The table lists mean nearest-neighbour distance, density, longitudinal speed of sound and shear modulus for 13 crystals that contain iodine. I calculated all values with PET-OMAD-S in UPET 0.3.1.

```
crystal    structure  mean nearest-neighbour distance (Å)  density (g/cm³)  longitudinal speed of sound (km/s)  shear modulus (GPa)
InI             Cmcm                               3.2021              5.8                                2.34                   10
BaHI          P4/nmm                               2.9392              5.3                                2.98                   16
Cs2AgSbI6     P4/mmm                               3.1501              5.0                                2.52                    9
Cs4IBr3        Im-3m                               3.7370              4.6                                2.35                    8
NaLi3I4        Pm-3m                               3.0252              4.1                                3.00                   13
MgScSe2I       I-4m2                               2.6476              4.1                                3.88                   14
CsSnICl2      P4/mmm                               3.0493              4.0                                2.91                    9
Li4IBr3        Pm-3m                               2.7786              3.8                                3.67                   17
KLi3I4         Pm-3m                               3.1521              3.8                                2.89                   10
RbLi3I4        Pm-3m                               3.2389              3.8                                2.81                    9
Na2IBr        P4/mmm                               3.0902              3.5                                2.98                   10
K2IBr         P4/mmm                               3.3996              3.0                                2.68                    6
Na4H3I         Pm-3m                               2.8177              2.1                                3.99                   12
```

Where the shear modulus is higher, the mean nearest-neighbour distance is mostly smaller. InI and CsSnICl2 go against this. InI has the higher shear modulus (10 GPa against 9 GPa), yet its mean nearest-neighbour distance is larger: 3.2021 Å against 3.0493 Å. I split the table: 3 crystals contain caesium, with a mean shear modulus of 9 GPa. The rest have a mean of 12 GPa.